The following table gives the effective electron mass, volume per atom, density and formation energy of 7 crystals of space group P4/mmm that contain oxygen. The values are results of r2SCAN calculations carried out in GPAW.

```
crystal    electron mass (mₑ)  volume per atom (Å³)  density (g/cm³)  formation energy (eV/atom)
ZrSnPb2O6               0.296                 13.88            8.618                       -2.13
Ba2TiSnO6               0.394                 13.48            6.615                       -2.91
SrCaSn2O6               0.236                 13.11            5.842                       -2.40
BaSrTi2O6               0.617                 12.42            5.569                       -3.40
CaTi2PbO6               0.679                 11.86            6.146                       -2.93
SrHfAl2O6               0.607                 10.02            6.897                       -3.17
CaHfAl2O6               0.604                  9.73            6.287                       -3.16
```

Sorting the table by formation energy shows the effective electron mass decreasing for the most part. CaTi2PbO6 and SrHfAl2O6 do not fit the pattern. With -2.93 eV/atom, CaTi2PbO6 has a higher formation energy than SrHfAl2O6 with -3.17 eV/atom, yet the effective electron mass of CaTi2PbO6 (0.679 mₑ) is larger than that of SrHfAl2O6 (0.607 mₑ). The formation energy ranges from -3.40 eV/atom for BaSrTi2O6 to -2.13 eV/atom for ZrSnPb2O6.

Whether all of these crystals can actually be made is not established by calculations of this kind, and some exist only as theoretical structures.